# Results for crystals of four elements: minimum optical phonon frequency, mean nearest-neighbour distance and maximum zone-centre phonon frequency without LO shift

The table below lists the minimum optical phonon frequency, mean nearest-neighbour distance and maximum zone-centre phonon frequency without LO shift of 11 crystals of four elements, all of which were calculated with SevenNet-l3i5 in SevenNet.

```
crystal	min. optical phonon at Γ (cm⁻¹)	mean nearest-neighbour distance (Å)	max. phonon at Γ, no LO shift (cm⁻¹)
VAlAg4O6 (F222)	29.90	2.007	608
ZnCr4SiC2 (P-6m2)	58.29	2.125	605
Zr2HfSn3O9 (Cmmm)	-166.07	2.175	767
Ba2YNbO6 (Fm-3m)	-83.79	2.250	770
Sn2Pb2N3F3 (Pmmm)	-246.12	2.265	804
Ti3Co3SiGe2 (P-6)	87.95	2.428	371
MnCoMo2Ge2 (P3m1)	85.19	2.492	237
SrZnAlSi2 (P3m1)	73.21	2.653	299
LiGaTeS (P3m1)	-57.47	2.657	307
In3Ag2AuSn2 (Pm)	30.36	2.847	136
Ba2SnPbSe6 (P4/mmm)	-66.45	2.866	212
```

The highest maximum zone-centre phonon frequency without LO shift in the table belongs to Sn2Pb2N3F3 (804 cm⁻¹), and the lowest to In3Ag2AuSn2 (136 cm⁻¹). The table suggests that a higher maximum zone-centre phonon frequency without LO shift goes, more often than not, with a smaller mean nearest-neighbour distance. The comparison between Sn2Pb2N3F3 and VAlAg4O6 runs the other way. Although the maximum zone-centre phonon frequency without LO shift of Sn2Pb2N3F3 is higher, at 804 cm⁻¹ against 608 cm⁻¹, its mean nearest-neighbour distance is larger, at 2.265 Å against 2.007 Å. For the rest of the table the mean maximum zone-centre phonon frequency without LO shift is 371 cm⁻¹, whereas for the 3 crystals that contain oxygen it is 715 cm⁻¹. Negative entries in this table of phonon frequencies should be read as imaginary frequencies. Their presence shows that the structure cannot remain stable in this form.